Let us work through a set of 13 crystals that contain indium. Their minimum optical phonon frequency, elastic constant C44 and density were calculated with UPET 0.3.1 at the PET-OMat-S level and are listed below.

| crystal | structure | min. optical phonon at Γ (cm⁻¹) | C44 (GPa) | density (g/cm³) |
|---|---|---|---|---|
| GaIn3Br3 | Pm-3m | 24 | 12 | 5.0 |
| In7As6P | R3m | 25 | 23 | 5.2 |
| Al2In5Sb2P5 | R3m | 26 | 25 | 4.5 |
| InCu9Sn2 | P-6m2 | 27 | 38 | 8.2 |
| Al2In3SbAs4 | R3m | 30 | 24 | 4.8 |
| In5C3N | P6_3mc | 31 | 48 | 6.7 |
| In5Sb3As2 | I-4m2 | 33 | 27 | 5.4 |
| Al2Ga2In3P7 | R3m | 35 | 34 | 3.9 |
| Li4InAgPb2 | R-3m | 37 | 12 | 7.0 |
| InBiTe2 | R-3m | 39 | 25 | 6.9 |
| In3SbP2 | I-4m2 | 45 | 31 | 4.9 |
| TiZnIn2N4 | P-6m2 | 74 | 56 | 6.1 |
| ScIn3B3 | R3m | 76 | 30 | 4.7 |

The density and the elastic constant C44 do not seem to follow each other here in any clear way. Reading down the density column, InCu9Sn2 has the highest value at 8.2 g/cm³, and Al2Ga2In3P7 has the lowest at 3.9 g/cm³.